Computed mean nearest-neighbour distance, band gap and formation energy of crystals that contain barium

The values of mean nearest-neighbour distance, band gap and formation energy shown here for 13 crystals that contain barium come from PBE calculations carried out in SIESTA. Unlike the other columns, the mean atomic mass comes straight from the formula rather than from the calculations.

```
crystal            structure  mean nearest-neighbour distance (Å)  band gap (eV)  formation energy (eV/atom)  mean atomic mass (u)
BaLaBi2Sb2                Cm                                3.224           0.00                      -0.625                 156.3
Ba4Sr                   I4/m                                4.152           0.00                      -0.012                 127.4
BaInAs                  P3m1                                3.025           0.89                      -0.800                 109.0
BaAg2Se2               P-3m1                                2.856           0.70                      -0.909                 102.2
BaNi2As2                C2/m                                2.588           0.00                      -0.660                  80.9
BaBrF                 P4/nmm                                2.943           5.27                      -3.376                  78.7
BaNi2AsP                Cmmm                                2.503           0.00                      -0.752                  72.1
BaTa2O6                 Pbam                                2.028           2.82                      -3.079                  66.1
BaSrHfSnO6               I-4                                2.220           3.44                      -2.850                  61.8
Ba3Nb2O8                R-3m                                2.046           4.57                      -3.013                  55.8
BaZrO3      cubic perovskite                                2.293           3.04                      -3.490                  55.3
Ba2ScNbO6              Fm-3m                                2.212           2.61                      -3.231                  50.9
BaCaZr2O6             P4/mmm                                2.264           3.15                      -3.325                  45.6
```

Broadly speaking, crystals whose mean nearest-neighbour distance is larger mostly have a higher mean atomic mass too. Comparing BaCaZr2O6 and BaTa2O6 shows an exception. The mean nearest-neighbour distance is larger for BaCaZr2O6 (2.264 Å) than for BaTa2O6 (2.028 Å). The mean atomic mass, however, is lower for BaCaZr2O6 (45.6 u) than for BaTa2O6 (66.1 u).

BaZrO3 and BaSrHfSnO6 go against the tendency as well. With 2.293 Å, BaZrO3 has the larger mean nearest-neighbour distance (the figure for BaSrHfSnO6 is 2.220 Å), but at 55.3 u its mean atomic mass is lower than that of BaSrHfSnO6, 61.8 u. In this set, BaTa2O6 has the smallest mean nearest-neighbour distance, at 2.028 Å, and Ba4Sr the largest mean nearest-neighbour distance, at 4.152 Å.